## Maximum atomic spin moment and surface energy of films with (101) faces

The table lists maximum atomic spin moment and surface energy for 17 films with (101) faces. All values were calculated at the PBE level with VASP.

\begin{tabular}{lrrrr}
\hline
crystal & crystal structure & film & max. spin moment of an atom (μB) & surface energy (J/m²) \\
\hline
GdFe2Sb2(101) & I4/mmm & 7.5 Å & 6.77 & 0.52 \\
BaCr2As2(101) & I4/mmm & 3.9 Å & 3.56 & 0.82 \\
LaMn2Ge2(101) & I4/mmm & 3.8 Å & 3.24 & 1.36 \\
CrSb2(101) & I4/mcm & 6.5 Å & 3.10 & 0.60 \\
LaMn2Si2(101) & I4/mmm & 3.8 Å & 3.02 & 1.71 \\
CsMn2P2(101) & I4/mmm & 7.4 Å & 2.98 & 0.74 \\
FeNi(101) & P4/mmm & 12.4 Å & 2.80 & 2.13 \\
Co2Pt3Rh(101) & P4/mmm & 10.6 Å & 2.04 & 1.98 \\
CoPt(101) & P4/mmm & 13.1 Å & 1.96 & 1.70 \\
Co2B(101) & I4/mcm & 6.5 Å & 1.30 & 2.67 \\
Ce2TeO2(101) & I4/mmm & 3.9 Å & 0.94 & 0.68 \\
SrCo2As2(101) & I4/mmm & 3.8 Å & 0.88 & 0.89 \\
Ni2Pd(101) & I4/mmm & 10.3 Å & 0.83 & 1.83 \\
NiPt(101) & P4/mmm & 17.4 Å & 0.81 & 1.66 \\
Ce2BiO2(101) & I4/mmm & 3.9 Å & 0.64 & 0.73 \\
KNi2S2(101) & I4/mmm & 3.7 Å & 0.18 & 0.25 \\
BaCo2As2(101) & I4/mmm & 7.6 Å & 0.00 & 0.76 \\
\hline
\end{tabular}

The maximum atomic spin moment ranges from 0.00 μB for BaCo2As2(101) to 6.77 μB for GdFe2Sb2(101). We see no clear pattern between surface energy and maximum atomic spin moment in this set.